For 6 films with (100) faces that contain chlorine, the table gives the ionisation energy and minimum direct gap as calculated with PBE+D3 in GPAW. The structures come from a prior relaxation with PBEsol.

| crystal | crystal structure | film | ionisation energy (eV) | minimum direct gap (eV) |
|---|---|---|---|---|
| Na5Br2Cl3(100) | C2/m | 9.1 Å | 6.39 | 4.409 |
| Mg3H2Cl4(100) | I4/mmm | 3.6 Å | 7.29 | 4.179 |
| BaSrH2Cl2(100) | – | 9 Å, Sr at the surface | 5.62 | 4.044 |
| BaCaH2Cl2(100) | – | 9 Å, Ca at the surface | 5.99 | 3.976 |
| BaHCl(100) | – | 9 Å, Ba at the surface | 4.86 | 3.614 |
| BaPbH2Cl2(100) | – | 9 Å, Pb at the surface | 4.98 | 2.308 |

The highest ionisation energy belongs to Mg3H2Cl4(100), with 7.29 eV. At the other end, the ionisation energy of BaHCl(100) is lowest, with 4.86 eV. A higher ionisation energy largely goes together with a larger minimum direct gap, though not for every pair of crystals. Compared with Na5Br2Cl3(100), Mg3H2Cl4(100) has a higher ionisation energy (7.29 eV against 6.39 eV) but a smaller minimum direct gap (4.179 eV against 4.409 eV), contrary to the trend.